# Calculated formation energy, band gap and volume per atom for crystals of space group Cc

Calculations with LDA in CP2K were carried out for 12 crystals of space group Cc, and the resulting formation energy, band gap and volume per atom are collected in the table. Unlike the other columns, the mean atomic mass is taken from the formula rather than from the calculations.

```
crystal   formation energy (eV/atom)  band gap (eV)  mean atomic mass (u)  volume per atom (Å³)
Si5GeN8                        -1.32           4.52                  23.2                10.545
Si3Ge3N8                       -0.97           3.86                  29.6                11.126
Na4PbO3                        -1.41           2.09                  43.4                16.156
Na4GeO3                        -1.60           1.92                  26.6                14.340
Si3Sn3N8                       -0.67           1.87                  39.5                12.993
Na4SnO3                        -1.52           1.81                  32.3                15.756
Al3GaP4                        -0.58           1.46                  34.3                19.935
Al4As3P                        -0.53           1.43                  45.5                21.715
AlIn2P3                        -0.35           1.38                  58.3                23.071
Ca2MgN2                        -0.96           0.98                  26.5                15.592
Na4CuO3                        -1.23           0.41                  25.4                13.449
BiSbTe3                        -0.03           0.00                 142.7                32.257
```

The smallest volume per atom is obtained for Si5GeN8 (10.545 Å³) and the largest volume per atom for BiSbTe3 (32.257 Å³). On the whole, volume per atom increases along with mean atomic mass: where the mean atomic mass is higher, the volume per atom is usually larger too. An exception is found for Si3Sn3N8 and Ca2MgN2: Si3Sn3N8 has the higher mean atomic mass of the two (39.5 u against 26.5 u), yet its volume per atom is smaller (12.993 Å³ against 15.592 Å³). The mean volume per atom is 11.555 Å³ for the 3 crystals that contain silicon and 19.141 Å³ for all others in the table. The series Na4GeO3 14.340 Å³, Na4SnO3 15.756 Å³, Na4PbO3 16.156 Å³ differs only in one element, taken from successive rows of the same group. The volume per atom rises steadily along it. As is usual for LDA, the calculated band gaps are expected to be smaller than measured gaps. With LDA, a slight underestimate of the volume is usual, which makes the densities slightly too high.